Below are the shear modulus, minimum optical phonon frequency, mean nearest-neighbour distance and bulk modulus of 10 crystals of space group P2/m that contain antimony. All values come from PET-OMat-S calculations run in UPET.

```
crystal     shear modulus (GPa)  min. optical phonon at Γ (cm⁻¹)  mean nearest-neighbour distance (Å)  bulk modulus (GPa)
BaMgCd4Sb4                10.67                           -59.41                                 2.98                36.5
Au3PdSb                   11.08                            21.99                                 2.76                74.8
SrZrZn4Sb4                13.22                            26.74                                 2.80                49.8
BaSrCd4Sb4                15.32                            40.98                                 3.04                35.6
BaCaCd4Sb4                15.47                            40.38                                 3.01                36.3
SrYbMg4Sb4                19.94                            34.97                                 2.93                42.1
SrCaMg4Sb4                24.62                            60.55                                 2.97                38.2
GaAlSb2                   24.94                            34.44                                 2.63                43.0
SrEuMg4Sb4                25.46                            62.78                                 2.98                37.1
MnCoSb4                   52.10                            76.68                                 2.58                89.0
```

There is an inverse tendency: where the mean nearest-neighbour distance is larger, the bulk modulus is usually lower. The tendency does not hold for Au3PdSb and GaAlSb2. Although Au3PdSb has a larger mean nearest-neighbour distance (2.76 Å against 2.63 Å), its bulk modulus is higher (74.8 GPa against 43.0 GPa). BaSrCd4Sb4 shows the largest mean nearest-neighbour distance in the table (3.04 Å). The smallest mean nearest-neighbour distance belongs to MnCoSb4 (2.58 Å). The mean nearest-neighbour distance increases monotonically along the group series BaMgCd4Sb4 2.98 Å, BaCaCd4Sb4 3.01 Å, BaSrCd4Sb4 3.04 Å.

Imaginary phonon frequencies are listed as negative numbers in this table. Any such entry means the structure is not stable in its current form.